### Computed volume per atom and density of states near the Fermi level for crystals of space group R-3m

For 11 crystals of space group R-3m, the volume per atom and density of states near the Fermi level were calculated with r2SCAN in GPAW 26.7.0 and are given below. The column for mean atomic mass is derived from the formula alone.

| crystal | mean atomic mass (u) | volume per atom (Å³) | DOS within 0.2 eV of the Fermi level (states/eV per atom) |
|---|---|---|---|
| Nb2SiC | 56.48 | 14.2 | 0.61 |
| CuW | 123.69 | 14.2 | 0.59 |
| Ta3Sb2 | 157.27 | 21.2 | 0.54 |
| CuAuO2 | 73.13 | 14.4 | 0.47 |
| Pd3Pb2Se2 | 127.37 | 21.8 | 0.37 |
| AlCu | 45.26 | 13.4 | 0.29 |
| TiTaC2 | 63.21 | 10.7 | 0.28 |
| ZrTaC2 | 74.05 | 12.0 | 0.27 |
| ZnAg | 86.62 | 15.8 | 0.27 |
| HfTaC2 | 95.87 | 11.8 | 0.27 |
| GeSn | 95.67 | 29.0 | 0.14 |

There is no clear relation between volume per atom and density of states near the Fermi level in this table. Nb2SiC has the highest density of states near the Fermi level in the table (0.61 states/eV per atom), and GeSn has the lowest density of states near the Fermi level (0.14 states/eV per atom).